For 14 point defects in crystals that contain nickel, the table gives density of states near the Fermi level and defect formation energy as calculated with PBEsol in Quantum ESPRESSO.

\begin{tabular}{lrrrr}
\hline
crystal & crystal structure & defect & DOS within 0.4 eV of the Fermi level (states/eV per atom) & defect formation energy (eV) \\
\hline
FeNiPt2 & P4/mmm & Fe-on-Pt antisite, cell of 32 atoms & 0.867 & 0.252 \\
NiB & Cmcm & B vacancy, cell of 23 atoms & 0.349 & 0.244 \\
TiNiSi4 & R-3m & Si vacancy (7-fold site), cell of 23 atoms & 0.435 & 1.800 \\
Ni2P & P-62m & P-on-Ni antisite (11-fold site), cell of 27 atoms & 0.525 & 4.070 \\
Al2CoNi & Pmma & Al-on-Ni antisite, cell of 32 atoms & 0.483 & 1.544 \\
CoNi & R-3m & Co-on-Ni antisite, cell of 32 atoms & 1.141 & -0.029 \\
Ti2NiPtSi2 & Pmn2\_1 & Pt vacancy, cell of 23 atoms & 0.586 & 3.021 \\
Co3NiSi8 & Cmmm & Si vacancy (next to 2 Co and 2 Ni), cell of 23 atoms & 0.381 & 2.676 \\
NiPdSi4 & R-3m & Ni-on-Si antisite (10-fold site), cell of 24 atoms & 0.302 & -0.557 \\
CoNiSi4 & R-3m & Si-on-Ni antisite, cell of 24 atoms & 0.264 & 3.082 \\
TaNiSi & half-Heusler & Ni-on-Ta antisite, cell of 24 atoms & 0.518 & -0.324 \\
Zn2Ni2SbAs & P4mm & Sb-on-As antisite, cell of 24 atoms & 0.389 & -0.048 \\
Ni7Ag & Fm-3m & Ag-on-Ni antisite (next to 2 Ag and 10 Ni), cell of 32 atoms & 1.468 & -0.460 \\
NiTeSe & P3m1 & Se-on-Te antisite, cell of 27 atoms & 0.480 & -0.118 \\
\hline
\end{tabular}

Of the crystals in the table, the Ag-on-Ni antisite in Ni7Ag has the highest density of states near the Fermi level, 1.468 states/eV per atom, and the Si-on-Ni antisite in CoNiSi4 the lowest density of states near the Fermi level, 0.264 states/eV per atom. Here, knowing the density of states near the Fermi level of a crystal says little about its defect formation energy. The P-on-Ni antisite in Ni2P and the Ni-on-Ta antisite in TaNiSi have nearly the same density of states near the Fermi level, 0.525 states/eV per atom and 0.518 states/eV per atom, yet clearly different values of defect formation energy: 4.070 eV and -0.324 eV.

All defects here are neutral. Their energies refer to atoms exchanged with the pure elements.